Crystals of space group C2, formation energy and Young's modulus from calculation

This table gives formation energy and Young's modulus for 9 crystals of space group C2, all values calculated with PET-OMat-S in UPET.

```
crystal         formation energy (eV/atom)  Young's modulus (GPa)
Zr7HfSi8                            -0.924                 213.88
Al2GaIn2N5                          -0.639                 219.42
Hf2Si3Ge                            -0.453                 210.77
Ta3Si4Ge2                           -0.366                 284.77
AlGa2In3P6                          -0.342                  94.99
AlGa2In3As6                         -0.290                  75.62
AlGa2In3Sb6                         -0.113                  54.86
Mg2Hg2GePb3As8                      -0.019                  47.47
NiPd5C2                              0.149                 128.68
```

In most cases the formation energy is lower where the Young's modulus is higher. The tendency does not hold for Ta3Si4Ge2 and Zr7HfSi8: the Young's modulus of Ta3Si4Ge2 is higher (284.77 GPa against 213.88 GPa), while its formation energy is higher (-0.366 eV/atom against -0.924 eV/atom). The comparison of NiPd5C2 with AlGa2In3As6 also runs counter to the tendency. The Young's modulus of NiPd5C2 is higher (128.68 GPa against 75.62 GPa), while its formation energy (0.149 eV/atom) is higher than that of AlGa2In3As6 (-0.290 eV/atom).